**Crystals that contain caesium: elastic constant C13 and volume per atom**

Values of elastic constant C13 and volume per atom are given for 7 crystals that contain caesium. All were calculated with PBEsol in VASP 6.6.1.

```
crystal     structure  C13 (GPa)  volume per atom (Å³)
Cs2NaF3         P-3m1      21.29                  21.3
CsO2           I4/mmm       5.43                  22.3
Cs2AlCuCl6      P-3m1       5.68                  26.1
CsLuCl4          R-3m      20.19                  29.4
CsCl        CsCl type      12.61                  33.7
CsBi           P4/mmm      12.06                  38.0
CsGeI3            R3m      10.78                  39.9
```

The largest volume per atom in the table belongs to CsGeI3 (39.9 Å³), the smallest volume per atom to Cs2NaF3 (21.3 Å³). Sorting the entries by elastic constant C13 does not bring the volume per atom into any clear order.